### Calculated maximum zone-centre phonon frequency without LO shift and density of states near the Fermi level of crystals that contain titanium

Values of maximum zone-centre phonon frequency without LO shift and density of states near the Fermi level for 8 crystals that contain titanium are given below. They were calculated with VASP at the PBEsol level.

```
crystal,structure,"max. phonon at Γ, no LO shift (cm⁻¹)",DOS within 0.2 eV of the Fermi level (states/eV per atom)
Ti3In,Cu3Au type,246.54,1.0
TiTaSi,half-Heusler,287.56,1.1
Ti3Mn,Cu3Au type,294.07,1.7
TiAlAg,P6_3/mmc,312.34,0.9
TiAlWMo,F-43m,336.83,1.0
TiAl4Mo,Amm2,380.27,0.7
TiNbSi,P-62m,489.09,0.8
TiNbAlC,P-6m2,659.20,0.3
```

TiNbAlC has the highest maximum zone-centre phonon frequency without LO shift in the table, at 659.20 cm⁻¹. Ti3In has the lowest, at 246.54 cm⁻¹. In most cases, the crystal with the higher density of states near the Fermi level has the lower maximum zone-centre phonon frequency without LO shift. An exception: Ti3Mn has a higher density of states near the Fermi level than Ti3In (1.7 states/eV per atom against 1.0 states/eV per atom), yet its maximum zone-centre phonon frequency without LO shift of 294.07 cm⁻¹ is higher than the 246.54 cm⁻¹ of Ti3In.